Crystals that contain carbon: volume per atom and density

Quantum ESPRESSO calculations with PBEsol gave the volume per atom and density of the 8 crystals that contain carbon set out in the table. The mean atomic mass is not a calculated result. It follows directly from the formula.

```
crystal            mean atomic mass (u)  volume per atom (Å³)  density (g/cm³)
Ta2MoCN2 (Pm)                        83                 11.12            12.39
Ti2NbW3C6 (C2/m)                     68                 10.21            11.01
NbRu4MoC6 (P-6m2)                    55                  9.94             9.26
WSiC2 (Pmn2_1)                       59                 11.46             8.55
GeC (P-6m2)                          42                 12.21             5.76
NbSiC2 (P3m1)                        36                 12.08             4.99
MgSc3C (Pm-3m)                       34                 19.07             2.98
CaCO3 (Pnma)                         20                 12.30             2.70
```

Density and volume per atom broadly run against each other here: a higher density usually comes with a smaller volume per atom. Compare Ta2MoCN2 and NbRu4MoC6. Although Ta2MoCN2 has the higher density (12.39 g/cm³, with 9.26 g/cm³ for NbRu4MoC6), its volume per atom is larger, at 11.12 Å³ against 9.94 Å³. The higher density of Ta2MoCN2 comes entirely from its heavier atoms (83 u on average, against 55 u for NbRu4MoC6), which more than make up for the larger volume per atom. For volume per atom, the extremes are MgSc3C at 19.07 Å³ and NbRu4MoC6 at 9.94 Å³, the former being the largest and the latter the smallest in the set.